We calculate the band gaps of 12 crystals of space group Cmcm with HSE06, using VASP, and collect the values in the table below. Before these calculations, the crystal structures are relaxed with PBEsol. We take the mean atomic mass directly from the formula rather than from the calculations.

| crystal | mean atomic mass (u) | band gap (eV) |
|---|---|---|
| CsCuO | 70.8 | 2.326 |
| Nb3GeN | 73.1 | 0.000 |
| TaNbO5 | 50.6 | 2.679 |
| K2NiAs2 | 57.3 | 1.468 |
| SrZrO3 | 45.4 | 5.142 |
| NaH2ClO | 15.3 | 6.654 |
| InCl | 75.1 | 1.237 |
| KH2ClO | 18.5 | 6.600 |
| K2AgP | 54.3 | 1.851 |
| AgH2ClO | 32.3 | 3.289 |
| CsCuO2 | 57.1 | 2.950 |
| LiH2ClO | 12.1 | 7.176 |

- Crystals with a larger band gap tend to have a lower mean atomic mass, though the relation is not strict.
- CsCuO and K2NiAs2 go against this tendency: CsCuO has the larger band gap (2.326 eV against 1.468 eV), yet its mean atomic mass is higher (70.8 u against 57.3 u).
- The band gap ranges from 0.000 eV for Nb3GeN to 7.176 eV for LiH2ClO.